Calculated minimum direct gaps of crystals of space group R-3m

Using GPAW 26.7.0 at the r2SCAN+D3(BJ) level, we obtain the minimum direct gaps of 6 crystals of space group R-3m, listed in the table. A relaxation with PBE+D3(BJ) precedes these calculations and fixes the structures. The column for the mean atomic mass follows from each formula and needs no calculation.

| crystal | minimum direct gap (eV) | mean atomic mass (u) |
|---|---|---|
| Bi2S3 | 0.80 | 103 |
| Bi2Te3 | 0.46 | 160 |
| CdCl2 | 4.26 | 61 |
| Bi2Se3 | 0.40 | 131 |
| GaS | 1.91 | 51 |
| In2S3 | 1.31 | 65 |

The table shows a tendency for the minimum direct gap to decrease as the mean atomic mass increases. A comparison of Bi2Te3 and Bi2Se3 runs against this tendency. Bi2Te3 has the higher mean atomic mass of the two (160 u against 131 u), while its minimum direct gap (0.46 eV) is larger than that of Bi2Se3 (0.40 eV). CdCl2 has the largest minimum direct gap in the table (4.26 eV), and Bi2Se3 has the smallest minimum direct gap (0.40 eV).